# Calculated volume per atom and formation energy of crystals of space group Pmmn that contain boron

The table below lists the volume per atom and formation energy of 17 crystals of space group Pmmn that contain boron, which we calculate with PBE in VASP. The mean atomic mass is not a calculated result. It follows from the formula.

| crystal | volume per atom (Å³) | formation energy (eV/atom) | mean atomic mass (u) |
|---|---|---|---|
| RbNa2BO3 | 14.31 | −1.97 | 27.18 |
| CsNa2BO3 | 15.03 | −1.95 | 33.96 |
| InBO3 | 11.51 | −1.89 | 34.73 |
| ScBN2 | 9.79 | −0.82 | 20.95 |
| TaCoB | 10.94 | −0.62 | 83.56 |
| ZrNiB | 12.34 | −0.58 | 53.58 |
| Ta4VFe5B5 | 10.77 | −0.58 | 73.87 |
| Ta3V2Rh5B5 | 11.93 | −0.51 | 80.89 |
| ScVBC | 11.45 | −0.49 | 29.68 |
| Ta3Mn2Co5B5 | 10.20 | −0.46 | 66.76 |
| ScCrBC | 10.90 | −0.39 | 29.94 |
| Sc2CrFeB4 | 11.36 | −0.39 | 30.12 |
| Er2Ta3Mn5B5 | 12.07 | −0.39 | 80.41 |
| Tm2CrFeB4 | 12.56 | −0.30 | 61.12 |
| RuB2 | 9.04 | −0.29 | 40.90 |
| InBN2 | 12.02 | 0.04 | 38.41 |
| BSbN2 | 12.16 | 0.25 | 40.15 |

The table places CsNa2BO3 at one end of the volume per atom range, with 15.03 Å³, and RuB2 at the other, with 9.04 Å³. The volume per atom does not follow the formation energy in any clear way here. A mean volume per atom of 13.62 Å³ holds for the 3 crystals that contain oxygen, against 11.25 Å³ for the remaining ones.